**A look at the formation energy and Poisson's ratio of crystals of three elements**

The table below lists the formation energy and Poisson's ratio of 8 crystals of three elements. I calculated all values with MACE-MPA-0+D3(BJ) in MACE.

```json
[
  {"crystal": "Li8SnO6", "structure": "P6_3cm", "formation energy (eV/atom)": -2.03, "Poisson's ratio": 0.27},
  {"crystal": "Ba2Ta2O7", "structure": "Fd-3m", "formation energy (eV/atom)": -3.05, "Poisson's ratio": 0.27},
  {"crystal": "WSeS", "structure": "P-3m1", "formation energy (eV/atom)": -0.76, "Poisson's ratio": 0.28},
  {"crystal": "In3As2P", "structure": "Cmc2_1", "formation energy (eV/atom)": -0.19, "Poisson's ratio": 0.33},
  {"crystal": "BeHg4Te5", "structure": "Imm2", "formation energy (eV/atom)": -0.10, "Poisson's ratio": 0.35},
  {"crystal": "ZrTiCl8", "structure": "P2", "formation energy (eV/atom)": -1.88, "Poisson's ratio": 0.28},
  {"crystal": "In8Se7S", "structure": "P3m1", "formation energy (eV/atom)": -0.51, "Poisson's ratio": 0.27},
  {"crystal": "Sr2SiO4", "structure": "I4/mmm", "formation energy (eV/atom)": -3.10, "Poisson's ratio": 0.24}
]
```

I see a general tendency for the formation energy to be higher when the Poisson's ratio is higher. It is a tendency, not a law. ZrTiCl8 and In8Se7S break the pattern. With 0.28, ZrTiCl8 has the higher Poisson's ratio (against 0.27 for In8Se7S), while its formation energy of -1.88 eV/atom is lower than the -0.51 eV/atom of In8Se7S. The formation energies range from -3.10 eV/atom for Sr2SiO4 up to -0.10 eV/atom for BeHg4Te5.